### Films with (110) faces that contain nickel: density of states near the Fermi level and work function

Below are density of states near the Fermi level and work function for 13 films with (110) faces that contain nickel. Every value comes from r2SCAN calculations done in VASP 6.6.1. No relaxation was part of these runs. The structures had already been relaxed with PBE.

```
crystal         crystal structure                     film  DOS within 0.2 eV of the Fermi level (states/eV per atom)  work function (eV)
Al2NiCu(110)               P4/mmm                    8.3 Å                                                       0.36               4.807
Ni3Sn4(110)                  C2/m                    3.9 Å                                                       0.74               4.486
AlNi(110)               CsCl type                   10.2 Å                                                       0.50               4.861
Ta5Fe4Ni6(110)                  –  11 Å, Fe at the surface                                                       0.73               5.030
Al3NiCuIr(110)               P4mm                    8.4 Å                                                       0.38               4.866
Al3NiRu(110)                 I4mm                    4.4 Å                                                       0.54               4.656
AlNiAg(110)                  I4mm                   10.6 Å                                                       0.51               4.714
NiCu5(110)                   C2/m                    9.8 Å                                                       0.36               4.487
Zn2GaNi3(110)              P4/mmm                    5.9 Å                                                       0.55               4.671
FeNi2Pt(110)                 Pmmm                    6.4 Å                                                       0.83               5.072
NiCuRu(110)                  I4mm                    5.5 Å                                                       1.42               4.728
TiAlNi2(110)              Heusler                    4.2 Å                                                       1.05               4.334
Ti4Ta5Ni6(110)                  –  11 Å, Ti at the surface                                                       1.14               4.519
```

For this set, work function shows no obvious dependence on density of states near the Fermi level.